Computed elastic constant C12, longitudinal speed of sound and minimum optical phonon frequency across crystals that contain tellurium

The table below lists the elastic constant C12, longitudinal speed of sound and minimum optical phonon frequency of 16 crystals that contain tellurium, calculated with PET-MAD-S 1.6 in UPET.

| crystal | C12 (GPa) | longitudinal speed of sound (km/s) | min. optical phonon at Γ (cm⁻¹) |
|---|---|---|---|
| TeO3 (R-3c) | −13.27 | 6.39 | 224.7 |
| Li2AlInTe4 (I-4) | 19.04 | 3.15 | 48.9 |
| Zn3Te2Se (I-4m2) | 21.08 | 3.93 | 58.5 |
| Mg5TeSe4 (I-4m2) | 24.08 | 4.47 | 49.2 |
| RbCu4Te3 (P4/mmm) | 24.96 | 2.83 | −28.9 |
| Pb3TeSeS (P3m1) | 26.60 | 3.15 | 35.1 |
| CdTe (P3_121) | 27.26 | 3.21 | 26.4 |
| Cd4HgTe5 (R3m) | 31.10 | 2.84 | 11.0 |
| ZnGeTe2 (R-3m) | 32.74 | 3.80 | −58.0 |
| Mg5HgTe3S3 (P3m1) | 33.14 | 4.09 | 22.3 |
| Mg4Hg2Te3Se3 (P3m1) | 34.28 | 3.46 | 16.9 |
| In2TeSe (P4/mmm) | 36.71 | 3.31 | −70.4 |
| In2TeS (R-3m) | 37.09 | 3.52 | 60.8 |
| Zn3TeSeS (P3m1) | 38.15 | 4.38 | 47.6 |
| MgCu2GeTe4 (I-4) | 40.43 | 3.71 | 53.8 |
| MoTeO6 (P4mm) | 204.04 | 8.27 | −130.8 |

Longitudinal speed of sound ranges from 2.83 km/s for RbCu4Te3 up to 8.27 km/s for MoTeO6. Sorting by minimum optical phonon frequency does not bring the longitudinal speeds of sound into any recognisable pattern.

Negative entries in the phonon frequency table denote imaginary frequencies. Any such entry means the structure is not stable in this form.